For 18 crystals that contain antimony, we calculated the minimum direct gap, effective electron mass and mean nearest-neighbour distance with PBE+D3(BJ) in VASP, and the results are listed in the table. One column is not a result of the calculations at all: the mean atomic mass is given by the formula.

```
crystal              minimum direct gap (eV)  electron mass (mₑ)  mean atomic mass (u)  mean nearest-neighbour distance (Å)
BiSbTeSe2 (P2/m)                         0.3               0.114                123.26                                2.893
BiSbTe3 (Pmc2_1)                         0.4               0.090                142.71                                2.960
CuSbP2Se6 (P-31c)                        0.5               0.133                 72.11                                2.327
ScBiSb2Te6 (Pm)                          0.5               0.285                126.31                                2.957
Cu2BiSbO4 (P2_1/m)                       0.6               0.854                 65.23                                2.057
ScSbS3 (C2/m)                            0.6               0.638                 52.58                                2.554
SnPbSbP (R3m)                            0.7               0.364                119.66                                2.647
SbTeI (P2_1/c)                           0.8               0.184                125.42                                2.925
In2SbI (P6_3mc)                          0.9               0.383                119.58                                2.930
CuSbCl2F2 (Pmn2_1)                       1.0               0.651                 49.03                                2.171
AgSbH4O4 (P2/m)                          1.2               0.593                 29.77                                1.259
SiSb2O5 (Imm2)                           1.2               0.561                 43.95                                1.864
Sb2S3 (Pnma)                             1.2               0.518                 67.94                                2.545
BiSbSe2I2 (Pmn2_1)                       1.4               0.264                123.75                                2.873
Sb2SeSI2 (Pmn2_1)                        1.5               0.329                101.39                                2.764
Sb2IBrO2 (P4mm)                          1.6               0.363                 80.39                                2.580
TaSbCl8 (P2)                             2.0               2.256                 58.63                                2.368
Nb2PbSb2O9 (I4/mmm)                      2.2               0.473                 55.75                                2.094
```

You will see that mean atomic mass and mean nearest-neighbour distance tend to rise together: where the mean atomic mass is higher, the mean nearest-neighbour distance is mostly larger as well. CuSbP2Se6 and ScSbS3 run against this: CuSbP2Se6 has the higher mean atomic mass (72.11 u against 52.58 u), yet its mean nearest-neighbour distance is smaller (2.327 Å against 2.554 Å). Here is a further case. Compare BiSbSe2I2, whose mean atomic mass is 123.75 u, with In2SbI, whose mean atomic mass is 119.58 u. Although BiSbSe2I2 has the higher mean atomic mass, its mean nearest-neighbour distance of 2.873 Å is smaller than the 2.930 Å found for In2SbI. The largest mean nearest-neighbour distance in the table belongs to BiSbTe3, at 2.960 Å, and the smallest to AgSbH4O4, at 1.259 Å.